**Calculated distance to the site's neighbours, substitution energy and change in volume per atom of point defects in crystals that contain sulfur**

Listed below are 17 point defects in crystals that contain sulfur together with their distance to the site's neighbours, substitution energy and change in volume per atom, as calculated with PET-OMat-S using UPET.

```
crystal,crystal structure,defect,mean distance to neighbours (Å),substitution energy (eV),change in volume (%)
Cu2ZnSnS4,I-4,"C-doped, cell of 32 atoms",2.0004,3.97,-2.574
PtS,P4_2/mmc,"N-doped, cell of 32 atoms",2.1398,2.82,-2.470
Co5NiS8,F-43m,"Cu-doped, cell of 56 atoms",2.2450,0.36,0.589
Zn5TeS4,R3m,"P-doped, cell of 30 atoms",2.3031,1.62,0.497
TaCu3S4,P-43m,"Ni-doped, cell of 32 atoms",2.3180,0.35,-0.374
HgS,wurtzite,"Cu-doped, cell of 36 atoms",2.3251,0.13,-2.355
Cu3SbS4,I-42m,"As-doped, cell of 32 atoms",2.3357,0.22,-1.536
Re3SnTe4S4,R3m,"P-doped, cell of 48 atoms",2.3789,0.81,-0.023
CrCuS2,R3m,"As-doped, cell of 28 atoms",2.3926,1.59,0.734
Zn3SeS2,C222_1,"As-doped, cell of 24 atoms",2.4022,2.12,1.550
ZnS,R3m,"Si-doped, cell of 40 atoms",2.4078,4.15,0.799
Re3MoTe4S4,R3m,"Br-doped, cell of 24 atoms",2.5541,1.69,0.316
Hg3S2Cl2,I2_13,"Se-doped, cell of 28 atoms",2.5578,-0.13,0.841
NiSbS,P2_13,"Al-doped, cell of 24 atoms",2.5969,0.15,2.632
Cd2SeS,P3m1,"Sb-doped, cell of 36 atoms",2.7462,2.02,2.084
Sn2SeS3,Ima2,"Te-doped, cell of 24 atoms",2.9060,0.56,1.705
SrB4S7,Pmn2_1,"K-doped, cell of 48 atoms",3.3545,2.29,0.942
```

The substitution energy ranges from −0.13 eV for Se-doped Hg3S2Cl2 to 4.15 eV for Si-doped ZnS. Knowing the distance to the site's neighbours of a crystal in this table gives no clear indication of its substitution energy. P-doped Re3SnTe4S4 and Si-doped ZnS differ little in distance to the site's neighbours (2.3789 Å and 2.4078 Å) but markedly in substitution energy (0.81 eV and 4.15 eV). Splitting the table by whether the crystals contain zinc gives a mean substitution energy of 2.97 eV for those 4 and 0.99 eV for the rest. The defect energies are for neutral defects, with atoms exchanged against the pure elements.